The table lists shear modulus, elastic constant C44 and elastic constant C12 for 17 crystals of two elements. All values were calculated with SevenNet-l3i5 in SevenNet 0.13.0.

```
crystal             shear modulus (GPa)  C44 (GPa)  C12 (GPa)
TiC (rock salt)                   167.3     149.02         94
Ni3Pt (Cu3Au type)                 76.6     101.62        179
HfO2 (rutile)                      96.7      95.48        188
Ni3Pd (Cu3Au type)                 62.5      84.99        159
Zr3C2 (R-3c)                       73.2      77.98        132
CoRh (WC type)                     73.9      67.85        136
MnSi2 (I4/mcm)                     66.8      59.81        134
Ru2P (P-62m)                       28.7      53.99        288
SiO2 (P3_121)                      40.9      50.62         -1
YP (rock salt)                     48.8      40.16         51
SiGe3 (P-4m2)                      33.4      36.18         45
LaH2 (fluorite)                    14.1      25.34         60
Ge4Sn (I-4m2)                      20.0      20.65         40
PtSe (rock salt)                   32.7      20.56         95
Si5Sn7 (P3m1)                      15.2      12.30         40
Sn9C (I-4)                          9.3      10.93         38
SnO2 (fluorite)                    43.3       3.54         55
```

Crystals with a higher elastic constant C44 mostly have a higher elastic constant C12 as well. The tendency does not hold for TiC and Ru2P. The elastic constant C44 is 149.02 GPa for TiC and 53.99 GPa for Ru2P. The elastic constant C12 is 94 GPa for TiC and 288 GPa for Ru2P, so lower for TiC.

The same happens with SiO2 and SnO2. Here SiO2 has a higher elastic constant C44 of 50.62 GPa, while SnO2 has 3.54 GPa. Still, the elastic constant C12 of SiO2 is lower: -1 GPa, compared with 55 GPa for SnO2. The elastic constant C12 ranges from -1 GPa for SiO2 to 288 GPa for Ru2P. For the 4 crystals that contain tin, the mean elastic constant C12 comes to 43 GPa. For all other crystals, it comes to 120 GPa.